Below are 9 lanthanum vacancies with their maximum atomic spin moment, maximum gap near the Fermi level, defect formation energy and outward shift of the neighbours, all computed with r2SCAN using the unnamed plane-wave code.

```
crystal    crystal structure                                      defect  max. spin moment of an atom (μB)  max. gap near the Fermi level (eV)  defect formation energy (eV)  mean outward shift of neighbours (Å)
LaOF                    R-3m                La vacancy, cell of 23 atoms                              0.77                               4.152                          14.7                                  0.15
NaLaZr2O6               Imm2                La vacancy, cell of 39 atoms                              0.28                               4.136                          12.8                                  0.45
La2O3                  P-3m1                La vacancy, cell of 29 atoms                              0.41                               4.269                           4.4                                  0.33
LaCl3                 P6_3/m                La vacancy, cell of 23 atoms                              0.36                               3.944                          14.2                                  0.08
La5YO9                    Cm  La vacancy (site 1 of 5), cell of 44 atoms                              0.76                               3.955                          13.4                                  0.28
Ba2LaNbO6               C2/m                La vacancy, cell of 39 atoms                              0.60                               2.474                          12.4                                 −0.03
LaGaO3                  Imma                La vacancy, cell of 29 atoms                              0.61                               3.716                          13.7                                  0.06
LiLa2FeO6                R-3                La vacancy, cell of 39 atoms                              2.39                               0.831                          13.8                                  0.10
LaTaSi2O8              I-4m2                La vacancy, cell of 47 atoms                              0.23                               3.511                          15.3                                 −0.03
```

In this table, a larger outward shift of the neighbours usually comes with a larger maximum gap near the Fermi level. Not every pair fits. Although the outward shift of the neighbours of the La vacancy in LiLa2FeO6 is larger than that of the La vacancy in LaGaO3 (0.10 Å, 0.06 Å), its maximum gap near the Fermi level, 0.831 eV, is smaller than the 3.716 eV of the La vacancy in LaGaO3. Defect energies are given for neutral defects, with atoms exchanged with the pure elements.